Results for crystals that contain manganese: maximum atomic spin moments

For 14 crystals that contain manganese, the maximum atomic spin moments were calculated with VASP 6.6.1 at the PBEsol level. The results are given in the table. Structural relaxation had been performed with PBE before the calculations reported here. The mean atomic mass is not a result of the calculations but follows directly from the chemical formula.

| crystal | mean atomic mass (u) | max. spin moment of an atom (μB) |
|---|---|---|
| CsMnI3 (P6_3/mmc) | 113.71 | 4.3 |
| MnTl2CoBr6 (P-3m1) | 100.21 | 4.3 |
| Mn2In8CuAg (P422) | 99.99 | 3.2 |
| MnFeCo2Ni2Pt2 (P4mm) | 92.02 | 3.3 |
| MnCo2RuSn2 (P-3m1) | 85.22 | 3.3 |
| MnHgS2 (P3m1) | 79.91 | 4.3 |
| MnFeNi6 (Fm-3m) | 57.87 | 3.3 |
| MnFeNi (Fmm2) | 56.49 | 2.0 |
| BaSrZrMnO6 (Pmmm) | 46.71 | 2.7 |
| Mn2PCl (Cm) | 44.08 | 3.7 |
| Ca4Mn2In2O11 (P4/mmm) | 35.57 | 2.6 |
| MnNiO3 (R-3) | 32.33 | 2.5 |
| VMnO3 (R-3) | 30.78 | 4.0 |
| Mn2SO4 (P2/c) | 29.42 | 4.4 |

The largest maximum atomic spin moment in the table is found for Mn2SO4 (4.4 μB), and the smallest for MnFeNi (2.0 μB). For the crystals listed, the mean atomic mass does not follow the maximum atomic spin moment in any evident way. For the 4 entries that contain nickel, the maximum atomic spin moment averages 2.8 μB. The remaining entries average 3.7 μB.